Crystals of space group P3m1, elastic constant C12, elastic constant C44 and Debye temperature from calculation

For 8 crystals of space group P3m1, the elastic constant C12, elastic constant C44 and Debye temperature given below were calculated with PET-OMAD-S using UPET.

| crystal | C12 (GPa) | C44 (GPa) | elastic Debye temperature (K) |
|---|---|---|---|
| Cd3Te2Se | 33.64 | 12 | 164.9 |
| InAg4Au2Sn | 84.45 | 12 | 144.0 |
| ZnCdTeSe | 35.87 | 15 | 193.5 |
| GePb5C4 | 54.65 | 19 | 199.0 |
| AlWCN | 176.48 | 25 | 367.0 |
| NbGaC2 | 142.15 | 35 | 401.1 |
| Al5GaAs2N4 | 93.30 | 50 | 481.1 |
| Ti2MoCN2 | 153.17 | 167 | 717.6 |

For the 3 crystals that contain nitrogen, the mean elastic constant C44 is 81 GPa, against 19 GPa for the others. Elastic constant C44 and Debye temperature tend to rise together, a higher elastic constant C44 mostly going with a higher Debye temperature.